## Computed volume per atom, elastic constant C12 and elastic constant C13 of selected crystals of space group R3m

For each of 18 crystals of space group R3m, the table records the volume per atom, elastic constant C12 and elastic constant C13 as calculated with SevenNet-0 in SevenNet.

```
crystal     volume per atom (Å³)  C12 (GPa)  C13 (GPa)
HfMoCN                    11.035      197.9     157.25
Ti4CrFe2Cu                13.454      154.6     149.17
Hf2NiPtGe2                18.154      120.1     118.91
ZnSiN2                    10.818      115.4     104.84
AlGaO3                     9.868      177.6     101.57
Sc2Zn2CdO6                13.311      123.2      89.37
BaZrO2F2                  15.201      117.4      86.20
BaTiO2                    18.537       55.5      55.04
ZrTiGe2O6                 13.832      100.5      49.63
Si3Sn                     23.451       46.7      40.75
Al2Ga5As6P                23.243       45.2      40.71
Al3Ga2As5                 23.610       44.1      38.68
CuPSe2                    22.800       71.4      38.42
CaMnS2                    26.565       35.4      30.94
MgSnAs2                   28.940       35.8      23.91
Na2Li2SeS                 21.503       21.5      23.62
Pb2ClF3                   21.733       27.8      23.27
Ba3Na2Sr3                 53.619       14.8      13.03
```

The volume per atom is largest for Ba3Na2Sr3 and smallest for AlGaO3, the two values being 53.619 Å³ and 9.868 Å³. A larger volume per atom generally goes with a lower elastic constant C12 in this table, with some exceptions.

Compared with Na2Li2SeS, Si3Sn has the larger volume per atom (23.451 Å³ against 21.503 Å³) and yet the higher elastic constant C12 (46.7 GPa against 21.5 GPa). A mean volume per atom of 29.119 Å³ is found for the 3 crystals that contain barium, and one of 18.821 Å³ for the remainder.